Point defects in crystals that contain nitrogen: defect formation energy, maximum shift of a host atom, outward shift of the neighbours and density of states near the Fermi level

For this exercise we computed the defect formation energy, maximum shift of a host atom, outward shift of the neighbours and density of states near the Fermi level of 11 point defects in crystals that contain nitrogen with r2SCAN, using the unnamed code, and collected the results in the following table.

```json
[
  {"crystal": "Ta4N5", "crystal structure": "I4/m", "defect": "Ta vacancy, cell of 35 atoms", "defect formation energy (eV)": 2.1, "max. shift of a host atom (Å)": 0.2, "mean outward shift of neighbours (Å)": 0.051, "DOS within 0.4 eV of the Fermi level (states/eV per atom)": 0.155},
  {"crystal": "TaNb4N5", "crystal structure": "P-6m2", "defect": "Nb vacancy (site 1 of 2), cell of 39 atoms", "defect formation energy (eV)": 4.0, "max. shift of a host atom (Å)": 0.2, "mean outward shift of neighbours (Å)": 0.077, "DOS within 0.4 eV of the Fermi level (states/eV per atom)": 0.200},
  {"crystal": "Hf3ZnN", "crystal structure": "Cmcm", "defect": "Hf vacancy (14-fold site), cell of 29 atoms", "defect formation energy (eV)": 3.6, "max. shift of a host atom (Å)": 0.1, "mean outward shift of neighbours (Å)": 0.057, "DOS within 0.4 eV of the Fermi level (states/eV per atom)": 0.563},
  {"crystal": "ZrTi4N5", "crystal structure": "I4/m", "defect": "N vacancy (next to 5 Ti and 1 Zr), cell of 29 atoms", "defect formation energy (eV)": 3.2, "max. shift of a host atom (Å)": 0.1, "mean outward shift of neighbours (Å)": 0.082, "DOS within 0.4 eV of the Fermi level (states/eV per atom)": 0.438},
  {"crystal": "Ti2InN", "crystal structure": "P6_3/mmc", "defect": "Ti vacancy, cell of 31 atoms", "defect formation energy (eV)": 2.7, "max. shift of a host atom (Å)": 0.1, "mean outward shift of neighbours (Å)": 0.090, "DOS within 0.4 eV of the Fermi level (states/eV per atom)": 0.444},
  {"crystal": "Zr2CN", "crystal structure": "P4/mmm", "defect": "C vacancy, cell of 31 atoms", "defect formation energy (eV)": 1.6, "max. shift of a host atom (Å)": 0.1, "mean outward shift of neighbours (Å)": 0.086, "DOS within 0.4 eV of the Fermi level (states/eV per atom)": 0.255},
  {"crystal": "HfN", "crystal structure": "I4/mmm", "defect": "Hf vacancy, +0.75% biaxial strain in the (001) plane, cell of 31 atoms", "defect formation energy (eV)": -2.1, "max. shift of a host atom (Å)": 0.1, "mean outward shift of neighbours (Å)": 0.069, "DOS within 0.4 eV of the Fermi level (states/eV per atom)": 0.282},
  {"crystal": "TaNb3N4", "crystal structure": "Imm2", "defect": "Nb vacancy (site 2 of 2), cell of 31 atoms", "defect formation energy (eV)": 2.2, "max. shift of a host atom (Å)": 0.1, "mean outward shift of neighbours (Å)": 0.037, "DOS within 0.4 eV of the Fermi level (states/eV per atom)": 0.230},
  {"crystal": "WMoN2", "crystal structure": "Pmc2_1", "defect": "N vacancy (next to 4 Mo and 2 W), cell of 31 atoms", "defect formation energy (eV)": 2.2, "max. shift of a host atom (Å)": 0.1, "mean outward shift of neighbours (Å)": -0.005, "DOS within 0.4 eV of the Fermi level (states/eV per atom)": 0.376},
  {"crystal": "Ta2W2CN3", "crystal structure": "Cmm2", "defect": "N vacancy (next to 4 Ta and 2 W), cell of 31 atoms", "defect formation energy (eV)": 3.8, "max. shift of a host atom (Å)": 0.1, "mean outward shift of neighbours (Å)": -0.001, "DOS within 0.4 eV of the Fermi level (states/eV per atom)": 0.269},
  {"crystal": "Ta2Nb3N5", "crystal structure": "P-6m2", "defect": "N vacancy (site 1 of 3), cell of 39 atoms", "defect formation energy (eV)": 5.1, "max. shift of a host atom (Å)": 0.0, "mean outward shift of neighbours (Å)": 0.014, "DOS within 0.4 eV of the Fermi level (states/eV per atom)": 0.160}
]
```

A plot of the outward shift of the neighbours against the defect formation energy would show the points scattered without a clear trend. Grouping the crystals gives the following means for the defect formation energy: 3.8 eV for the 3 that contain niobium, and 2.1 eV for the remainder. All defects here are neutral, and their energies refer to atoms exchanged with the pure elements.